Given below are band gaps of 9 crystals that contain phosphorus, as calculated with HSE06@PBE using GPAW 26.7.0. A separate PBEsol relaxation preceded these calculations. The mean atomic mass column is fixed by composition and is not a result of the calculations.

```
crystal          mean atomic mass (u)  band gap (eV)
Ca3SbPO8 (R3m)                   30.8          4.921
Li6AsPO8 (P23)                   17.2          6.377
Ca3SbP (Pmm2)                    54.6          0.995
Al5GaAs4P2 (Cm)                  47.2          2.104
Ca3BiPO8 (R3m)                   37.6          3.085
Al4Sb3P (Pmm2)                   63.0          1.188
Li4PC2N3 (Amm2)                  12.5          2.966
Mg3P2 (P-3m1)                    27.0          1.872
Al3Ga2P5 (Imm2)                  37.5          2.295
```

Li6AsPO8 has the largest band gap in the table, at 6.377 eV. Ca3SbP has the smallest, at 0.995 eV. A larger band gap mostly goes with a lower mean atomic mass here. Against this trend, the mean atomic mass of Ca3BiPO8 (37.6 u) is higher than that of Mg3P2 (27.0 u), even though the band gap of Ca3BiPO8 (3.085 eV) is larger than that of Mg3P2 (1.872 eV). The tendency is also broken by Ca3SbPO8 and Li4PC2N3. The band gap of Ca3SbPO8 is larger than that of Li4PC2N3 (4.921 eV compared with 2.966 eV), yet Ca3SbPO8 shows a higher mean atomic mass (30.8 u compared with 12.5 u).